### Computed band gap, electron affinity and mean nearest-neighbour distance of films with (001) faces that contain sulfur

This record gives calculated band gap, electron affinity and mean nearest-neighbour distance for 8 films with (001) faces that contain sulfur. The calculations were run in VASP 6.6.1 with PBEsol.

```
crystal          crystal structure                   film  band gap (eV)  electron affinity (eV)  mean nearest-neighbour distance (Å)
Zr3Si3S4O8(001)                  –  8 Å, S at the surface          1.207                     4.7                                 1.84
PtSnS(001)                   P2_13                  6.1 Å          0.826                     4.6                                 2.39
ZrS2(001)                   P2_1/c                  6.2 Å          1.210                     5.2                                 2.42
LiSbS2(001)                   C2/c                  5.5 Å          0.686                     4.1                                 2.44
BaZrS3(001)                   Pnma                  3.5 Å          0.645                     4.1                                 2.56
K3SbS4(001)                  I-43m                 15.3 Å          2.128                     3.7                                 2.65
Na2S(001)                     Pnma                  8.3 Å          1.899                     1.9                                 2.68
PbS(001)                 rock salt                 14.6 Å          0.651                     3.6                                 2.83
```

ZrS2(001) came out with the largest electron affinity, 5.2 eV. At the other end, Na2S(001) gave 1.9 eV. In most cases, the crystals with the larger electron affinity showed the smaller mean nearest-neighbour distance. Against the tendency, ZrS2(001) shows a larger electron affinity than Zr3Si3S4O8(001) (5.2 eV vs. 4.7 eV), while its mean nearest-neighbour distance is larger (2.42 Å vs. 1.84 Å). The mean electron affinity was 4.7 eV among the 3 crystals that contain zirconium and 3.6 eV among the rest.